The table lists the work function and density of states near the Fermi level of 7 films that contain carbon, calculated with PBEsol in VASP.

| crystal | crystal structure | film | work function (eV) | DOS within 0.2 eV of the Fermi level (states/eV per atom) |
|---|---|---|---|---|
| Si7C(010) | Cm | 7.3 Å | 4.908 | 0.21 |
| Ta3Mo9C4N8(10-10) | – | 7 Å, C at the surface | 4.830 | 0.52 |
| Si3GeC2(100) | I-4m2 | 9.7 Å | 4.502 | 0.13 |
| TaNbC2(010) | R-3m | 4.7 Å | 4.167 | 0.59 |
| Ti2BC(010) | P2_1/m | 9.1 Å | 3.903 | 0.52 |
| Ti3CN2(10-10) | P-3m1 | 7.8 Å | 3.895 | 0.40 |
| Ti3NbCN3(11-20) | R3m | 7.6 Å | 3.398 | 0.50 |

Of the crystals listed, Si7C(010) has the largest work function (4.908 eV) and Ti3NbCN3(11-20) the smallest (3.398 eV). In this table the work function and the density of states near the Fermi level show no clear relation. The 3 crystals in the table that contain titanium differ in mean work function from the others: 3.732 eV compared with 4.602 eV.